# Films with (001) faces and their calculated density of states near the Fermi level and work function

The table below lists the density of states near the Fermi level and work function of 9 films with (001) faces, all calculated with PBE in Quantum ESPRESSO.

| crystal | crystal structure | film | DOS within 0.2 eV of the Fermi level (states/eV per atom) | work function (eV) |
|---|---|---|---|---|
| Pd(001) | fcc | 9.8 Å | 2.19 | 5.09 |
| Cu(001) | fcc | 7.3 Å | 0.32 | 4.50 |
| AlPd(001) | – | 7 Å, Al at the surface | 0.32 | 4.43 |
| WSiGe(001) | Cmcm | 9.3 Å | 0.60 | 4.40 |
| TaSi2(001) | Fddd | 6.5 Å | 0.94 | 4.24 |
| Ta2MoC3(001) | – | 13 Å, Mo at the surface | 0.43 | 4.20 |
| Mg2Ag5(001) | C2/m | 13.2 Å | 0.32 | 4.07 |
| Zr(001) | fcc | 6.8 Å | 1.95 | 3.77 |
| HfNi4Si2Ge(001) | – | 12 Å, Hf at the surface | 0.53 | 3.41 |

No consistent trend links the work function to the density of states near the Fermi level in these data.